# Band gap and effective hole mass of crystals of three elements

Using VASP 6.6.1, the band gap and effective hole mass of the 6 crystals of three elements collected in this table were computed with AM05+U. Before these calculations, the structures had been relaxed with r2SCAN.

```
crystal	structure	band gap (eV)	hole mass (mₑ)
Zn3HgSe4	Cm	0.63	0.20
Zn2CdS3	I-4m2	1.80	0.38
TiSnO3	P2_1/m	2.42	1.40
TiAl2O5	Cmcm	3.41	1.06
CsNiF3	cubic perovskite	4.31	1.52
ZrAl2O5	Cmcm	4.80	1.16
```

At the upper end of the range of band gap lies ZrAl2O5 with 4.80 eV, and at the lower end Zn3HgSe4 with 0.63 eV. There is a general tendency for the effective hole mass to be larger where the band gap is larger. An exception is TiAl2O5: its band gap (3.41 eV) is larger than that of TiSnO3 (2.42 eV), yet its effective hole mass, 1.06 mₑ, is smaller than that of TiSnO3 (1.40 mₑ).